Crystals of three elements: Debye temperature and phonon-limited hole mobility at 300 K

Calculations with r2SCAN in VASP 6.6.1 provided the Debye temperature and phonon-limited hole mobility at 300 K of 11 crystals of three elements, which are summarized in the table below. For the mobility, the bands were fitted to HSE06 in VASP, and the electron–phonon couplings come from a GGA in Quantum ESPRESSO.

```
crystal      structure  elastic Debye temperature (K)  hole mobility at 300 K (cm²/(V s))
InAlN2          Pmc2_1                          560.8                                  44
Ti2N2O          I4/mmm                          522.8                                 135
Al2GaP3          I-4m2                          509.4                                 139
AlGa2P3          I-4m2                          475.6                                 181
Al2AsP             R3m                          471.3                                 237
ZrSeO           P4/nmm                          459.8                                 175
GaAl3As4         P-43m                          388.6                                 216
PbTiO3            P4mm                          327.7                                  62
ScPdSb    half-Heusler                          321.4                                 611
Al3GaSb4         P-43m                          288.5                                 545
AlGa2Sb3         I-4m2                          277.4                                 759
```

There is a general tendency for the phonon-limited hole mobility at 300 K to be lower in crystals whose Debye temperature is higher. Against this trend, AlGa2P3 has a higher Debye temperature than PbTiO3 (475.6 K versus 327.7 K), and still the phonon-limited hole mobility at 300 K of AlGa2P3 is higher: 181 cm²/(V s) against 62 cm²/(V s). Of all entries, InAlN2 shows the lowest phonon-limited hole mobility at 300 K, 44 cm²/(V s), and AlGa2Sb3 the highest, 759 cm²/(V s).